# Mean nearest-neighbour distance, band gap and ionisation energy of films that contain selenium, calculated values

The table below gives the mean nearest-neighbour distance, band gap and ionisation energy of 9 films that contain selenium, all calculated with PBEsol in the unnamed code.

| crystal | crystal structure | film | mean nearest-neighbour distance (Å) | band gap (eV) | ionisation energy (eV) |
|---|---|---|---|---|---|
| Hf2SeO3(001) | – | 10 Å, Se at the surface | 2.18 | 2.244 | 6.6 |
| Zr5Ti5Se2O18(100) | – | 10 Å, Se at the surface | 1.96 | 2.118 | 6.9 |
| Zn5Te4Se(11-20) | R3m | 8.5 Å | 2.53 | 1.761 | 5.3 |
| ScInSe2(11-20) | R3m | 3.8 Å | 2.68 | 1.688 | 5.4 |
| Zn3Hg2SeS4(11-20) | – | 8 Å, Se at the surface | 2.35 | 1.472 | 5.8 |
| CdSe(10-10) | wurtzite | 7.4 Å | 2.57 | 1.321 | 5.7 |
| BaAgSeF(100) | P4/nmm | 4.3 Å | 2.56 | 1.190 | 4.2 |
| Ba2HfSe4(100) | I4/mmm | 7.7 Å | 2.75 | 0.818 | 4.3 |
| CsErSe4(100) | P4/nbm | 6.1 Å | 2.66 | 0.155 | 4.7 |

On the whole, the ionisation energy is higher where the band gap is larger. Not every pair follows the tendency. Zn5Te4Se(11-20) has a larger band gap than Zn3Hg2SeS4(11-20) (1.761 eV against 1.472 eV), yet its ionisation energy of 5.3 eV is lower than the 5.8 eV of Zn3Hg2SeS4(11-20). Of the crystals in the table, Hf2SeO3(001) has the largest band gap, 2.244 eV, and CsErSe4(100) the smallest band gap, 0.155 eV.